### Computed gap between filled and empty levels and maximum atomic spin moment for a set of point defects in crystals that contain sodium

The following table contains calculated values of gap between filled and empty levels and maximum atomic spin moment for 9 point defects in crystals that contain sodium. The calculations were carried out in VASP with PBE.

| crystal | crystal structure | defect | gap between filled and empty levels (eV) | max. spin moment of an atom (μB) |
|---|---|---|---|---|
| BaNaPdH3 | P6_3/mmc | Sr-doped, cell of 36 atoms | 0.000 | 0.06 |
| Na6CdCl8 | Fm-3m | Na vacancy, cell of 29 atoms | 0.000 | 0.09 |
| NaLiC2 | C2 | Ba-doped, cell of 24 atoms | 0.043 | 0.14 |
| NaLiCl2O8 | Amm2 | Se-doped, cell of 24 atoms | 0.000 | 0.16 |
| NaGe2N3 | Cmc2_1 | Si-doped, cell of 36 atoms | 0.844 | 0.23 |
| KNaLi2Se2 | P4mm | 25% P, +1% biaxial strain in the (001) plane | 0.000 | 0.29 |
| NaBiF4 | R-3m | O-doped, cell of 24 atoms | 0.872 | 0.47 |
| NaF | rock salt | Co-doped, cell of 32 atoms | 0.028 | 1.92 |
| Na4Li2MnCl8 | I4/mmm | far pair of Br dopants, cell of 30 atoms | 2.426 | 4.46 |

A larger maximum atomic spin moment mostly goes with a larger gap between filled and empty levels in this table, but not in every case. An exception to this tendency is formed by KNaLi2Se2 with 25% P and Ba-doped NaLiC2. The maximum atomic spin moment of KNaLi2Se2 with 25% P is larger (0.29 μB against 0.14 μB), yet its gap between filled and empty levels (0.000 eV) is smaller than that of Ba-doped NaLiC2 (0.043 eV).